The table lists surface energy and mean nearest-neighbour distance for 11 films that contain boron. All values were obtained from PET-OMAD-S calculations in UPET.

```
crystal	crystal structure	film	surface energy (J/m²)	mean nearest-neighbour distance (Å)
Re2B(101)	I4/mcm	3.5 Å	3.37	2.25
BAs(110)	zinc blende	11.8 Å	1.62	2.04
MoB(110)	I4_1/amd	6.6 Å	2.85	2.01
HfB2(11-20)	P6/mmm	10.9 Å	3.43	2.01
NiB(001)	Cmcm	5.9 Å	2.63	1.92
MgBC(11-20)	P-6m2	5.7 Å	1.73	1.84
YB12(001)	Fm-3m	3.7 Å	3.36	1.74
AlBPN(11-20)	P3m1	6.3 Å	1.45	1.69
ScBN2(001)	C2/m	9.8 Å	0.28	1.69
B2CS(11-20)	R3m	5.8 Å	1.24	1.62
ScB2N3(110)	C2/m	7.6 Å	1.58	1.51
```

A higher surface energy mostly goes with a larger mean nearest-neighbour distance, though not in every case. Compared with BAs(110), YB12(001) has a higher surface energy (3.36 J/m² versus 1.62 J/m²) and yet a smaller mean nearest-neighbour distance (1.74 Å versus 2.04 Å).

With 2.25 Å, the mean nearest-neighbour distance of Re2B(101) is the largest in the set. At the other end, ScB2N3(110) has 1.51 Å. Despite similar surface energies, 3.37 J/m² for Re2B(101) and 3.36 J/m² for YB12(001), their mean nearest-neighbour distances differ clearly: 2.25 Å against 1.74 Å.